This table brings together 13 crystals of space group C2/m that contain oxygen and reports their band gap and formation energy, which we compute with PBEsol in VASP 6.6.1.

```
crystal       band gap (eV)  formation energy (eV/atom)
Y2Ge2O7                4.03                       −2.71
Lu2AlGaO6              3.60                       −3.08
MgV2O6                 2.48                       −2.53
Na5ReO6                2.27                       −1.76
LaTaGe2O6              1.90                       −2.28
Mg5Sn2O7               1.05                       −2.24
MgZn2CdSn2O8           0.49                       −1.64
Li2VO2                 0.44                       −1.80
La4GaCuO8              0.37                       −2.81
AlIn2FeO6              0.00                       −1.55
SnPb2O6                0.00                       −1.10
Li3Co2AuO6             0.00                       −1.28
Cu2P2O7                0.00                       −1.66
```

- SnPb2O6 has the highest formation energy in the table, −1.10 eV/atom, and Lu2AlGaO6 the lowest, −3.08 eV/atom.
- Crystals with a larger band gap tend to have a lower formation energy.
- Compare Na5ReO6 with La4GaCuO8: the band gap of Na5ReO6, 2.27 eV, exceeds that of La4GaCuO8, 0.37 eV, yet the formation energy of Na5ReO6, −1.76 eV/atom, is higher than the −2.81 eV/atom of La4GaCuO8.